The table below lists the Debye temperature, density, maximum zone-centre phonon frequency without LO shift and Young's modulus of 9 crystals that contain copper, all calculated with PET-OMAD-S in UPET 0.3.1.

| crystal | elastic Debye temperature (K) | density (g/cm³) | max. phonon at Γ, no LO shift (cm⁻¹) | Young's modulus (GPa) |
|---|---|---|---|---|
| Mg2AlCuSe4 (I-42m) | 256 | 3.999 | 340.5 | 52 |
| YCu5 (P6/mmm) | 332 | 7.878 | 271.4 | 121 |
| Al3Cu (R-3m) | 342 | 4.083 | 321.6 | 69 |
| CuAg2PS4 (I-4) | 250 | 4.730 | 467.8 | 52 |
| Ti2CuRu (P4mm) | 417 | 7.695 | 297.6 | 184 |
| In4CuAg (I422) | 172 | 8.515 | 180.5 | 46 |
| HfInCu2 (Heusler) | 278 | 11.075 | 171.4 | 129 |
| CuIr (WC type) | 345 | 16.380 | 246.3 | 257 |
| NiCu3 (Cu3Au type) | 372 | 9.390 | 266.6 | 155 |

Crystals with a higher Young's modulus tend to have a higher Debye temperature as well. Not every pair follows this pattern. Although HfInCu2 has a higher Young's modulus than Al3Cu, 129 GPa versus 69 GPa, its Debye temperature of 278 K is lower than that of Al3Cu, which is 342 K. Of all entries, CuIr shows the highest Young's modulus and In4CuAg the lowest.